## A table of ionisation energy, band gap and electron affinity for films that contain magnesium

This table covers 8 films that contain magnesium. For each, it gives the ionisation energy, band gap and electron affinity, calculated with HSEsol in VASP 6.6.1. All geometries had been optimized with PBE before this work.

```
crystal          crystal structure    film  ionisation energy (eV)  band gap (eV)  electron affinity (eV)
MgHf2O5(001)                  Cmcm  10.5 Å                   6.614          4.962                   1.652
MgAlGaO4(11-20)                R3m   4.8 Å                   7.687          4.297                   3.390
MgZnSeS(11-20)                P3m1   8.1 Å                   6.818          3.538                   3.279
MgZnO2(11-20)                  R3m   8.2 Å                   6.770          3.439                   3.331
Mg4Te3Se(010)                   Cm  11.3 Å                   6.468          3.195                   3.273
CaMgS2(10-10)                 R-3m   5.6 Å                   5.296          2.991                   2.305
MgTe(10-10)              NiAs type  11.0 Å                   6.196          2.061                   4.134
MgO(001)                     Pm-3n   3.8 Å                   4.604          0.670                   3.934
```

In most cases, a higher ionisation energy goes with a larger band gap. MgZnSeS(11-20) and MgHf2O5(001) go against this trend. The ionisation energy of MgZnSeS(11-20) is higher (6.818 eV against 6.614 eV). Yet its band gap is smaller: 3.538 eV against 4.962 eV. MgHf2O5(001) has the largest band gap, 4.962 eV. MgO(001) has the smallest band gap, 0.670 eV.